Films that contain tellurium: band gap, electron affinity and ionisation energy

Below you'll find 6 films that contain tellurium with their band gap, electron affinity and ionisation energy. These are calculated values. The method was LDA, run in CP2K. The crystal structures had been relaxed beforehand with HSE06, a different method from the one used here.

```
crystal,crystal structure,film,band gap (eV),electron affinity (eV),ionisation energy (eV)
HgZnTe2(110),I-42d,11.1 Å,0.99,4.18,5.2
GeSn4Te5(100),I4,9.8 Å,0.81,3.97,4.8
MgHgTe2(110),I-42d,13.7 Å,1.22,4.29,5.5
Zn4CdTeSe4(010),Imm2,6.2 Å,1.05,4.09,5.1
Zn2Cd3Te3S2(11-20),R3m,6.4 Å,1.59,4.05,5.6
MgTe(11-20),NiAs type,12.5 Å,1.28,4.77,6.1
```

MgTe(11-20) has the highest ionisation energy in the table, at 6.1 eV. GeSn4Te5(100) has the lowest, at 4.8 eV. Crystals with a larger band gap mostly have a higher ionisation energy as well. It is a tendency, not a strict rule. Compare Zn4CdTeSe4(010) with HgZnTe2(110). Zn4CdTeSe4(010) has the larger band gap of the two, 1.05 eV against 0.99 eV. Its ionisation energy is still lower, 5.1 eV against 5.2 eV.